Using SIESTA and WC, we calculated the lattice parameters a for 19 crystals of space group P3m1 that contain arsenic, and the table shows the results. Unlike the other properties, the mean atomic mass needs no calculation beyond simple arithmetic, since it comes straight from the formula.

```
crystal      a (Å)  mean atomic mass (u)
GaInAsN      3.784                    68
Ga3AsN2      3.447                    52
GaInAs2      4.174                    84
Al4B4As3N5   2.870                    28
Al2SbAs      4.197                    63
In2SbAs      4.474                   107
Ga3Sb2As     4.248                    88
AlIn3As3N    4.050                    76
Al2GaAs3     4.038                    58
Ga2InBiAs2   4.240                   102
Ga2SbAs      4.186                    84
In2AsP       4.241                    84
Ga2AsP       3.936                    61
Ga3AsP2      3.922                    58
B2SbAs       3.555                    55
In3Sb2As     4.536                   110
Al4B4Sb5As3  3.882                    62
Al2GaAsP2    3.934                    43
Ga3SbAs2     4.147                    80
```

No crystal in the table exceeds the lattice parameter a of In3Sb2As, at 4.536 Å, and none falls below that of Al4B4As3N5, at 2.870 Å. A larger lattice parameter a mostly comes with a higher mean atomic mass. Compare Al2GaAs3 with GaInAsN. Al2GaAs3 has a larger lattice parameter a, 4.038 Å against 3.784 Å, and still its mean atomic mass, at 58 u, is lower than that of GaInAsN, at 68 u. Among the 3 crystals that contain boron, the mean lattice parameter a is 3.436 Å. The remaining crystals average 4.097 Å. In B2SbAs 3.555 Å, Al2SbAs 4.197 Å, Ga2SbAs 4.186 Å, In2SbAs 4.474 Å, only one element changes as it moves down its group, and the lattice parameter a does not follow a single trend.